For 12 point defects in crystals that contain oxygen, the table gives the maximum gap near the Fermi level and maximum atomic spin moment as obtained from r2SCAN calculations carried out with the unnamed code. The crystal structures used here had been relaxed beforehand with PBEsol.

| crystal | crystal structure | defect | max. gap near the Fermi level (eV) | max. spin moment of an atom (μB) |
|---|---|---|---|---|
| ScFeBi2O6 | R3 | Sn-doped, cell of 40 atoms | 1.787 | 3.71 |
| Ca2Ti2MnO8 | C2/m | H interstitial, cell of 27 atoms | 2.403 | 2.94 |
| NaV3O8 | P2_1/m | O vacancy (site 6 of 8), cell of 47 atoms | 1.528 | 0.71 |
| La5YO9 | Cm | N-doped, cell of 30 atoms | 2.471 | 0.68 |
| ZnSiO3 | Cm | Si vacancy (4-fold site), cell of 29 atoms | 2.778 | 0.61 |
| Na3VO4 | I-42m | H interstitial, +2.4% biaxial strain in the (001) plane, cell of 33 atoms | 2.988 | 0.59 |
| LuGaO3 | C2/m | Lu vacancy, cell of 29 atoms | 3.005 | 0.56 |
| MgHfTiO5 | Amm2 | In-doped, cell of 48 atoms | 2.954 | 0.47 |
| Na4TiP2O9 | Cmme | Cd-doped, cell of 32 atoms | 3.478 | 0.37 |
| SiGeN2O | P2_1 | B-doped, cell of 30 atoms | 3.856 | 0.29 |
| ZrHfSi2O8 | I-4m2 | Zr vacancy, cell of 47 atoms | 4.878 | 0.28 |
| SiO2 | C222_1 | Ga-doped, cell of 36 atoms | 5.864 | 0.16 |

Of the crystals listed, Ga-doped SiO2 has the largest maximum gap near the Fermi level, 5.864 eV, and the O vacancy in NaV3O8 the smallest, 1.528 eV. If the crystals are compared in pairs, the one with the larger maximum atomic spin moment mostly has the smaller maximum gap near the Fermi level. An exception is found in Sn-doped ScFeBi2O6 and the O vacancy in NaV3O8, where the crystal with the larger maximum atomic spin moment, Sn-doped ScFeBi2O6 (3.71 μB against 0.71 μB), has the larger maximum gap near the Fermi level, 1.787 eV against 1.528 eV. Taking the 4 crystals that contain silicon as one group and the rest as another, the mean maximum gap near the Fermi level comes to 4.344 eV and 2.577 eV.